Data set of films that contain selenium with minimum direct gap and electron affinity

Listed below are the minimum direct gap and electron affinity of 16 films that contain selenium, as calculated with LAK in VASP 6.6.1. Before these calculations, the crystal structures had been relaxed with r2SCAN.

| crystal | crystal structure | film | minimum direct gap (eV) | electron affinity (eV) |
|---|---|---|---|---|
| SnSeS(110) | Imma | 5.3 Å | 1.552 | 4.511 |
| CdHgSeS(11-20) | P3m1 | 8.5 Å | 1.677 | 4.359 |
| ZnHgSe2(11-20) | P3m1 | 8.3 Å | 1.695 | 4.218 |
| MgCdSe2(11-20) | R-3m | 3.9 Å | 1.711 | 3.951 |
| Ga2SeS(100) | Pmn2_1 | 9.3 Å | 1.867 | 3.934 |
| Ge2SnTe2Se(11-20) | P3m1 | 4.2 Å | 1.259 | 3.840 |
| Cd2TeSe(11-20) | P3m1 | 8.9 Å | 2.005 | 3.821 |
| Sn4PbTe4Se(100) | I4/mmm | 8.8 Å | 0.671 | 3.795 |
| GeSnTeSe(11-20) | R3m | 4.2 Å | 1.494 | 3.768 |
| Sn2TeSe(11-20) | R-3m | 8.7 Å | 1.006 | 3.649 |
| SnSe(001) | rock salt | 9.0 Å | 0.604 | 3.501 |
| Pb3TeSe2(001) | Immm | 13.2 Å | 1.357 | 3.450 |
| ZrSe2(100) | Pca2_1 | 13.3 Å | 1.375 | 3.244 |
| NaInSe2(11-20) | R-3m | 4.0 Å | 2.752 | 3.111 |
| SrSe(110) | rock salt | 8.8 Å | 2.388 | 2.064 |
| Na4SeS(101) | P4/mmm | 3.8 Å | 2.610 | 1.593 |

As far as this table goes, minimum direct gap does not follow electron affinity in any clear way. For the crystals that contain tin, 6 in number, the mean minimum direct gap is 1.098 eV. The rest come to 1.944 eV. At the top end of the minimum direct gap range stands NaInSe2(11-20) with 2.752 eV. The bottom end is SnSe(001) with 0.604 eV. For Cd2TeSe(11-20) the electron affinity is 3.821 eV, for Sn4PbTe4Se(100) it is 3.795 eV, almost the same. The minimum direct gap differs clearly, with 2.005 eV for Cd2TeSe(11-20) and 0.671 eV for Sn4PbTe4Se(100).